We calculated the formation energy, density and volume per atom of 10 crystals that contain tantalum. The method was PET-OMat-S, and the program was UPET 0.3.1. The column for mean atomic mass needs no calculation. The formula of each crystal determines it.

```
crystal,structure,formation energy (eV/atom),density (g/cm³),mean atomic mass (u),volume per atom (Å³)
TaFe,Cmmm,0.051,13.53,118.4,14.53
Ta4AlC3,P6_3/mmc,-0.626,12.65,98.4,12.91
TaRu2,cubic Laves,-0.048,13.60,127.7,15.60
Ta4VC5,Immm,-0.586,12.76,83.5,10.87
TaSi2Ge3,P3m1,0.407,5.53,75.8,22.76
Ta2Nb4C3,P-3m1,-0.551,10.01,85.5,14.18
Ta5NbN6,Imm2,-1.183,12.93,90.1,11.57
TaN,wurtzite,-0.753,12.28,97.5,13.18
TaNb5W6,Cm,-0.034,14.14,145.7,17.11
TiTaNbCo9,Amm2,-0.220,9.95,71.0,11.85
```

Crystals with a larger volume per atom tend to have a higher formation energy. The trend is not strict. The trend does not hold for TaN and Ta4VC5. TaN has a larger volume per atom than Ta4VC5 (13.18 Å³ and 10.87 Å³). Its formation energy of -0.753 eV/atom is still lower than the -0.586 eV/atom of Ta4VC5.